For 13 crystals of the Cu3Au type, the table gives volume per atom and density of states near the Fermi level. The values come from MS2 calculations run in VASP.

<table>
<tr><th>crystal</th><th>volume per atom (Å³)</th><th>DOS within 0.2 eV of the Fermi level (states/eV per atom)</th></tr>
<tr><td>Ag3Au</td><td>16.76</td><td>0.3</td></tr>
<tr><td>TaIr3</td><td>14.57</td><td>0.3</td></tr>
<tr><td>MnNi3</td><td>10.92</td><td>0.5</td></tr>
<tr><td>Cu3Pt</td><td>12.19</td><td>0.5</td></tr>
<tr><td>Ni3Si</td><td>10.28</td><td>0.6</td></tr>
<tr><td>TaCo3</td><td>11.54</td><td>0.6</td></tr>
<tr><td>MnPt3</td><td>14.51</td><td>0.7</td></tr>
<tr><td>Ir3Mo</td><td>14.22</td><td>0.8</td></tr>
<tr><td>Nb3Si</td><td>16.55</td><td>1.0</td></tr>
<tr><td>Nb3Sn</td><td>18.62</td><td>1.0</td></tr>
<tr><td>Ni3P</td><td>10.18</td><td>1.0</td></tr>
<tr><td>TaRu3</td><td>14.42</td><td>1.1</td></tr>
<tr><td>TaAg3</td><td>17.24</td><td>1.7</td></tr>
</table>

The largest volume per atom in the table belongs to Nb3Sn, at 18.62 Å³, and the smallest to Ni3P, at 10.18 Å³. The volume per atom and the density of states near the Fermi level of these crystals vary independently, as far as the table shows. Similar volumes per atom (14.57 Å³ for TaIr3, 14.42 Å³ for TaRu3) do not bring similar densities of states near the Fermi level here: 0.3 states/eV per atom against 1.1 states/eV per atom. For the 3 entries that contain nickel, the mean volume per atom comes to 10.46 Å³, while the rest come to 15.06 Å³.